For 13 crystals that contain calcium, the table gives the mean nearest-neighbour distance and minimum direct gap that PBE calculations in VASP yield.

```
crystal            mean nearest-neighbour distance (Å)  minimum direct gap (eV)
Ca3VN3 (Cmcm)                                    2.089                     0.99
Ca2MgTeO6 (Fm-3m)                                2.103                     2.58
CaZrO3 (R-3)                                     2.114                     4.82
CaZnCd2O4 (Pm)                                   2.115                     0.71
SrCaHf2O6 (Fm-3m)                                2.230                     3.70
Ca2ZrPbO6 (Fm-3m)                                2.245                     2.69
CaH2 (Pnma)                                      2.292                     3.71
CaMgI2F2 (R-3m)                                  2.360                     3.30
BaCa7Zn4S12 (Pm)                                 2.526                     2.31
Ca3PN (Pm-3m)                                    2.559                     0.81
Ba2CaWS6 (I4/m)                                  2.582                     0.46
Ca3PCl3 (Pm-3m)                                  2.857                     1.85
Ca2PbCl6 (P-3m1)                                 2.909                     4.17
```

The smallest mean nearest-neighbour distance belongs to Ca3VN3 (2.089 Å), the largest mean nearest-neighbour distance to Ca2PbCl6 (2.909 Å). We find no clear pattern between the mean nearest-neighbour distance and the minimum direct gap in these crystals. With 2.103 Å and 2.115 Å, Ca2MgTeO6 and CaZnCd2O4 almost match in mean nearest-neighbour distance, yet they reach a minimum direct gap of 2.58 eV and 0.71 eV.